For 11 crystals of three elements we ran PET-OMAD-S calculations in UPET. The table shows the resulting mean nearest-neighbour distance and density. We list the mean atomic mass for reference. It is obtained from the formula alone.

| crystal | structure | mean nearest-neighbour distance (Å) | mean atomic mass (u) | density (g/cm³) |
|---|---|---|---|---|
| K3ZnH5 | I4/mcm | 2.1230 | 20.86 | 2.1 |
| Na4MgAu | I422 | 3.0521 | 52.21 | 3.1 |
| Cs2PdCl4 | P4/mmm | 2.6396 | 73.43 | 3.4 |
| SrTiO3 | P6_3/mmc | 2.0729 | 36.70 | 5.0 |
| Ca2Ni6P5 | I4/mmm | 2.3523 | 45.17 | 5.7 |
| ZnPbS2 | Cm | 2.4076 | 84.17 | 5.8 |
| ZnPbS2 | I4/mcm | 2.5461 | 84.17 | 6.9 |
| La3Zn2Ag | P-3m1 | 3.1829 | 109.23 | 7.1 |
| GeSnPb2 | Pmm2 | 2.7630 | 151.44 | 7.2 |
| LuYO3 | P-3m1 | 2.2533 | 62.37 | 8.1 |
| CsAu3Se2 | P-3m1 | 2.6525 | 146.96 | 8.2 |

If you compare pairs of crystals, the one with the larger mean nearest-neighbour distance mostly also has the higher mean atomic mass. The tendency does not hold for Na4MgAu and ZnPbS2 (Cm). The mean nearest-neighbour distance of Na4MgAu is 3.0521 Å and that of ZnPbS2 (Cm) is 2.4076 Å, but the mean atomic mass of Na4MgAu (52.21 u) is lower than that of ZnPbS2 (Cm) (84.17 u). The mean nearest-neighbour distance of Cs2PdCl4 (2.6396 Å) is very close to that of CsAu3Se2 (2.6525 Å). Their mean atomic mass, 73.43 u and 146.96 u, is clearly different.